# Calculated electron affinity, ionisation energy and minimum direct gap for a set of films with (10-10) faces

For 8 films with (10-10) faces, electron affinity, ionisation energy and minimum direct gap were calculated with HSEsol in VASP 6.6.1 and are tabulated below. Before these calculations, each structure was relaxed with PBEsol.

| crystal | crystal structure | film | electron affinity (eV) | ionisation energy (eV) | minimum direct gap (eV) |
|---|---|---|---|---|---|
| InN(10-10) | wurtzite | 9.2 Å | 4.8 | 5.8 | 1.0 |
| ZnO(10-10) | wurtzite | 11.2 Å | 4.6 | 7.0 | 2.4 |
| In3Sb2P(10-10) | – | 12 Å, P at the surface | 4.4 | 5.3 | 0.9 |
| ZnSe(10-10) | wurtzite | 6.9 Å | 3.5 | 6.3 | 2.9 |
| Si(10-10) | P6_3/mmc | 6.6 Å, H-capped | 3.4 | 5.1 | 1.7 |
| Al6SeC3S2(10-10) | P31m | 10.4 Å | 3.0 | 5.3 | 2.3 |
| SnC(10-10) | P6_3mc | 9.2 Å, H-capped | 2.3 | 5.1 | 2.7 |
| C(10-10) | P6_3/mmc | 10.8 Å, H-capped | 0.8 | 3.6 | 2.8 |

A higher ionisation energy tends to go with a larger electron affinity. ZnO(10-10) and InN(10-10) run against this trend. The ionisation energy of ZnO(10-10) is higher (7.0 eV against 5.8 eV), but its electron affinity is smaller (4.6 eV against 4.8 eV). A mean electron affinity of 2.0 eV holds for the 3 crystals that contain carbon, compared with 4.1 eV for the others.